Outward shift of the neighbours, maximum gap near the Fermi level and maximum shift of a host atom of point defects in crystals that contain gallium

This table presents the outward shift of the neighbours, maximum gap near the Fermi level and maximum shift of a host atom of 7 point defects in crystals that contain gallium. The values were computed with PBEsol using VASP.

| crystal | crystal structure | defect | mean outward shift of neighbours (Å) | max. gap near the Fermi level (eV) | max. shift of a host atom (Å) |
|---|---|---|---|---|---|
| GaInO3 | R-3 | Ga-on-In antisite, cell of 40 atoms | -0.1 | 1.62 | 0.16 |
| Ga2InN3 | I-4m2 | Ga vacancy, +2% biaxial strain in the (001) plane, cell of 29 atoms | 0.3 | 0.33 | 0.34 |
| GaIn2P3 | P3m1 | In vacancy (site 2 of 2), cell of 23 atoms | -0.3 | 0.44 | 0.30 |
| AlGa2As2P | Pm | Ga vacancy (site 2 of 4), cell of 23 atoms | -0.2 | 0.75 | 0.21 |
| Ga3InN4 | P3m1 | N vacancy (site 2 of 4), cell of 31 atoms | 0.0 | 1.06 | 0.15 |
| Al3Ga3AsP5 | P3m1 | P vacancy (site 5 of 5), cell of 35 atoms | -0.2 | 0.31 | 0.34 |
| GaAlP2 | P3m1 | Al-on-P antisite (site 4 of 6), cell of 36 atoms | 0.1 | 0.45 | 0.17 |

A larger maximum shift of a host atom is usually accompanied by a smaller maximum gap near the Fermi level in this table. Not every pair follows the trend. The Ga-on-In antisite in GaInO3, whose maximum shift of a host atom is larger than that of the N vacancy in Ga3InN4 (0.16 Å versus 0.15 Å), has a maximum gap near the Fermi level of 1.62 eV, which is larger than the 1.06 eV found for the N vacancy in Ga3InN4. Averaged over the 4 crystals that contain phosphorus, the maximum gap near the Fermi level is 0.49 eV. For the remaining crystals the average is 1.00 eV.